## Calculated outward shift of the neighbours, defect formation energy and maximum shift of a host atom for point defects in crystals that contain carbon

Listed here are 12 point defects in crystals that contain carbon with their outward shift of the neighbours, defect formation energy and maximum shift of a host atom, as calculated with SevenNet-0 in SevenNet 0.13.0.

```
crystal     crystal structure                                               defect  mean outward shift of neighbours (Å)  defect formation energy (eV)  max. shift of a host atom (Å)
ZrTiC2                   R-3m                  Ti-on-Zr antisite, cell of 28 atoms                                 -0.05                         -0.09                           0.05
Ta4C3                     R3m            C vacancy (site 1 of 3), cell of 27 atoms                                  0.01                          1.05                           0.06
Hf2Ta3NbC6                 Pm    Hf-on-Ta antisite (site 3 of 3), cell of 24 atoms                                  0.03                         -0.78                           0.03
TaC                 rock salt                         Ta vacancy, cell of 31 atoms                                  0.03                          1.79                           0.04
Nb2V2CN3                 Imm2   N vacancy (next to 3 Nb and 3 V), cell of 31 atoms                                  0.03                          2.16                           0.15
Nb2AsC               P6_3/mmc                          C vacancy, cell of 31 atoms                                  0.03                          1.38                           0.04
Nb2CN                    Imm2                          N vacancy, cell of 31 atoms                                  0.06                          2.45                           0.07
ZrTaC2                   R-3m                          C vacancy, cell of 27 atoms                                  0.07                          1.27                           0.09
HfNbC2                 P4/mmm  C vacancy (next to 4 Hf and 2 Nb), cell of 31 atoms                                  0.08                          1.33                           0.11
Ti2CN                    R-3m                          C vacancy, cell of 27 atoms                                  0.13                          1.08                           0.14
Zr3CN                     R3c                         Zr vacancy, cell of 29 atoms                                  0.16                          3.66                           0.22
KAgMo2C2                P-6m2                         Mo vacancy, cell of 23 atoms                                  0.20                          2.69                           0.20
```

- Of the crystals listed, the Mo vacancy in KAgMo2C2 has the largest outward shift of the neighbours, 0.20 Å, and the Ti-on-Zr antisite in ZrTiC2 the smallest, -0.05 Å.
- Where one crystal has a larger outward shift of the neighbours than another, its maximum shift of a host atom is usually larger too.
- Compare the Hf-on-Ta antisite in Hf2Ta3NbC6 and the Ti-on-Zr antisite in ZrTiC2. Although the outward shift of the neighbours of the Hf-on-Ta antisite in Hf2Ta3NbC6 (0.03 Å) is larger than that of the Ti-on-Zr antisite in ZrTiC2 (-0.05 Å), the maximum shift of a host atom of the Hf-on-Ta antisite in Hf2Ta3NbC6 (0.03 Å) is smaller than that of the Ti-on-Zr antisite in ZrTiC2 (0.05 Å).

The defects are neutral, and their energies are for atoms exchanged with the pure elements.